**Films with (110) faces and their calculated surface energy and mean nearest-neighbour distance**

This table reports calculated surface energy and mean nearest-neighbour distance for 12 films with (110) faces. The calculations used PET-OMat-S in UPET.

| crystal | crystal structure | film | surface energy (J/m²) | mean nearest-neighbour distance (Å) |
|---|---|---|---|---|
| VNi2(110) | Immm | 4.1 Å | 2.262 | 2.32 |
| Fe(110) | fcc | 8.4 Å | 2.641 | 2.43 |
| MnGaCo2(110) | Heusler | 6.0 Å | 2.130 | 2.43 |
| CoNi2Pd2(110) | I4mm | 7.4 Å | 1.854 | 2.48 |
| ZrTiSi2Ge2(110) | F222 | 6.6 Å | 1.444 | 2.53 |
| TiRu(110) | CsCl type | 8.6 Å | 2.515 | 2.60 |
| Al2AgPd(110) | Heusler | 4.4 Å | 0.754 | 2.65 |
| Zn2AuPd(110) | Heusler | 8.8 Å | 0.837 | 2.65 |
| InAs(110) | zinc blende | 17.5 Å | 0.449 | 2.67 |
| ScAg(110) | CsCl type | 9.6 Å | 1.019 | 2.86 |
| YCdPt(110) | I4mm | 12.9 Å | 0.799 | 2.89 |
| CsKTe3(110) | Cmc2_1 | 6.9 Å | 0.118 | 3.15 |

For the majority of entries, a higher surface energy is accompanied by a smaller mean nearest-neighbour distance. ScAg(110) and Al2AgPd(110) depart from this tendency. ScAg(110) has the higher surface energy (1.019 J/m² against 0.754 J/m²), yet its mean nearest-neighbour distance (2.86 Å) is larger than that of Al2AgPd(110) (2.65 Å). Among the entries, the highest surface energy belongs to Fe(110), at 2.641 J/m², and the lowest to CsKTe3(110), at 0.118 J/m².